Here we look at 14 crystals that contain arsenic. Their volume per atom, formation energy and density of states near the Fermi level were calculated with LDA in SIESTA 5.4.2 and are given in the table. The column with the mean atomic mass needs no calculation, since the formula fixes it.

```
crystal     structure  mean atomic mass (u)  volume per atom (Å³)  formation energy (eV/atom)  DOS within 0.2 eV of the Fermi level (states/eV per atom)
BaCo2AsP         I4mm                 72.22                 17.41                       −0.81                                                       0.90
Cs2NiAsI         Ima2                105.27                 34.17                       −0.68                                                       0.73
BaRh2As2       I4/mmm                 98.60                 20.38                       −0.83                                                       0.65
As3Se2S         P-3m1                 69.13                 20.47                        0.03                                                       0.55
TaAsCl          P-6m2                 97.11                 18.71                       −0.68                                                       0.47
GaAs        NiAs type                 72.32                 18.75                       −0.03                                                       0.41
TaPtAs2I2          Pm                129.95                 24.36                       −0.33                                                       0.41
CdSn2As2         R-3m                 99.93                 23.66                       −0.07                                                       0.26
In2AsN           P3m1                 79.64                 21.04                       −0.04                                                       0.18
Ga2In3AsN4       Imm2                 61.49                 15.50                       −0.37                                                       0.15
Ga3InAsN3        P3m1                 55.12                 14.67                       −0.40                                                       0.11
CdSnAsP           R3m                 84.25                 26.20                       −0.03                                                       0.08
GaIn2SbAs2       P3m1                 95.16                 28.08                       −0.16                                                       0.07
In5Sb4As          R3m                113.61                 32.73                       −0.10                                                       0.05
```

Cs2NiAsI has the largest volume per atom here, 34.17 Å³, while Ga3InAsN3 has the smallest volume per atom, 14.67 Å³. On the whole, the mean atomic mass goes up with the volume per atom: where the volume per atom is larger, the mean atomic mass tends to be higher too. The tendency does not hold everywhere. Compare As3Se2S and TaAsCl: the volume per atom is 20.47 Å³ for As3Se2S and 18.71 Å³ for TaAsCl, while the mean atomic mass is 69.13 u for As3Se2S and 97.11 u for TaAsCl, so the mean atomic mass of As3Se2S is lower.